Using r2SCAN as implemented in VASP 6.6.1, we computed the maximum atomic spin moments of 8 crystals of space group C2/m, and the table shows them side by side. The atomic positions and cell shapes were taken from PBE+U relaxations done beforehand. Unlike the other columns, the mean atomic mass comes straight from the formula rather than from the calculations.

```
crystal      max. spin moment of an atom (μB)  mean atomic mass (u)
KZr2FeF11                                 3.7                  32.4
K3V2SbO6                                  2.5                  36.4
Mn3CdFe4O12                               4.0                  34.6
Lu2NiSi4O12                               1.7                  37.5
RbCoS2O8                                  3.1                  28.0
Cr4Bi2O9F2                                2.6                  47.5
Zr2NiAgF11                                1.8                  37.2
K2FeF5                                    4.2                  28.6
```

Where the mean atomic mass is higher, the maximum atomic spin moment is usually smaller. One pair that goes against it is Mn3CdFe4O12 and RbCoS2O8. Although Mn3CdFe4O12 has the higher mean atomic mass, 34.6 u compared with 28.0 u, its maximum atomic spin moment of 4.0 μB is larger than the 3.1 μB of RbCoS2O8.

Of all the crystals listed, K2FeF5 has the largest maximum atomic spin moment (4.2 μB) and Lu2NiSi4O12 the smallest maximum atomic spin moment (1.7 μB). Splitting the table helps: the 3 entries that contain iron average 4.0 μB in maximum atomic spin moment, the remaining ones 2.3 μB.

Not all of these crystals are known to be makeable. Calculations like these cannot settle that, and some of the crystals exist only on paper.